# Sheets that contain selenium: band gap, mean nearest-neighbour distance, interlayer binding energy and layer spacing

Below are 8 sheets that contain selenium with their band gap, mean nearest-neighbour distance, interlayer binding energy and layer spacing. All values are calculated: rev-vdW-DF2, run in VASP.

```
crystal                               form  band gap (eV)  mean nearest-neighbour distance (Å)  binding energy of the two layers (J/m²)  layer spacing (Å)
Sc2GeTe2Se2        turned 180°, Se over Te           0.00                                2.721                                     0.20            14.6657
Bi2Te2Se           turned 180°, Te over Se           0.51                                3.034                                     0.17            11.2022
Ga2TeSe            turned 180°, Se over Te           0.78                                2.521                                     0.16             8.9164
GaSe               turned 180°, Se over Ga           1.37                                2.468                                     0.24             8.0392
WTeSe        turned 180°, Se over a hollow           0.87                                2.616                                     0.32             6.9399
MoSe2        turned 180°, Se over a hollow           1.23                                2.539                                     0.33             6.5956
GeSe         turned 180°, Ge over a hollow           1.07                                2.564                                     0.25             4.5080
PbSe         turned 180°, Pb over a hollow           0.31                                2.824                                     0.30             4.3803
```

A larger band gap tends to go with a smaller mean nearest-neighbour distance, though not in every case. Bi2Te2Se and Sc2GeTe2Se2 go against this. Bi2Te2Se has the larger band gap (0.51 eV against 0.00 eV), yet its mean nearest-neighbour distance is larger: 3.034 Å against 2.721 Å. 4 crystals contain tellurium. Their band gap averages 0.54 eV, against 0.99 eV for the remaining ones.